We have now completed r2SCAN+D3(BJ) calculations in GPAW for 7 sheets that contain bismuth, and the table below gives the resulting interlayer binding energy and minimum direct gap for each of them.

```
crystal,form,binding energy of the two layers (J/m²),minimum direct gap (eV)
Bi2TeSe2,"turned 180°, Se over Se",0.168,1.5
Bi2Te2S,"turned 180°, Te over Te",0.180,1.2
Bi2S3,"turned 180°, S over Bi",0.290,1.1
Bi2Te2Se,"parallel, Te over Te",0.312,0.8
BiSbTe2S,"parallel, Te over Sb",0.292,0.8
BiSbTe2Se,"turned 180°, Te over Se",0.307,0.7
BiSbSe3,"parallel, Se over a deeper Se",0.314,0.7
```

On the whole, crystals with a larger minimum direct gap tend to have a lower interlayer binding energy, although the trend is not without exceptions. Against this trend, Bi2Te2Se combines a larger minimum direct gap than BiSbTe2Se (0.8 eV versus 0.7 eV) with an interlayer binding energy that is higher (0.312 J/m² versus 0.307 J/m²). The mean minimum direct gap of the 3 crystals that contain antimony is 0.7 eV. The crystals that remain have a mean minimum direct gap of 1.1 eV.